For 17 films that contain sulfur, the surface energy and mean nearest-neighbour distance were calculated with MACE-MPA-0 using MACE. The results are tabulated below.

| crystal | crystal structure | film | surface energy (J/m²) | mean nearest-neighbour distance (Å) |
|---|---|---|---|---|
| GaBSO2(010) | Ima2 | 9.0 Å | 0.266 | 1.660 |
| LiPS3(110) | C2/m | 5.6 Å | 0.031 | 2.122 |
| NiS2(001) | Pa-3 | 11.0 Å | 0.209 | 2.174 |
| ZnNiS4(010) | P2_1/c | 8.6 Å | 0.237 | 2.191 |
| FeNiS4(110) | P2/m | 8.1 Å | 0.349 | 2.201 |
| ZnGa2S4(101) | I-42m | 4.7 Å | 0.450 | 2.209 |
| LaCuSO(100) | P4/nmm | 6.0 Å | 0.785 | 2.270 |
| GaMo4S8(001) | F-43m | 4.8 Å | 0.531 | 2.321 |
| MgZn3Cd2S6(10-10) | P31m | 5.9 Å | 0.348 | 2.353 |
| MgHg2SeS2(11-20) | P3m1 | 4.3 Å | 0.132 | 2.444 |
| NbS(11-20) | NiAs type | 8.1 Å | 0.903 | 2.450 |
| NaNbS2(10-10) | P6_3/mmc | 8.9 Å | 0.937 | 2.560 |
| La4S5O(010) | Cm | 4.3 Å | 0.545 | 2.564 |
| Cd3Se2S(010) | Cmc2_1 | 11.0 Å | 0.249 | 2.581 |
| MgCd4Te4S(010) | Cm | 4.6 Å | 0.176 | 2.664 |
| LuS(110) | rock salt | 9.4 Å | 0.868 | 2.687 |
| Pb2SeS(100) | Pmn2_1 | 8.6 Å | 0.205 | 2.836 |

The largest mean nearest-neighbour distance in the table belonged to Pb2SeS(100) (2.836 Å), the smallest to GaBSO2(010) (1.660 Å). Sorting by the surface energy did not bring the mean nearest-neighbour distance into any clear order here. With an almost equal surface energy, at 0.209 J/m² and 0.205 J/m², NiS2(001) and Pb2SeS(100) still differed in the mean nearest-neighbour distance, at 2.174 Å and 2.836 Å.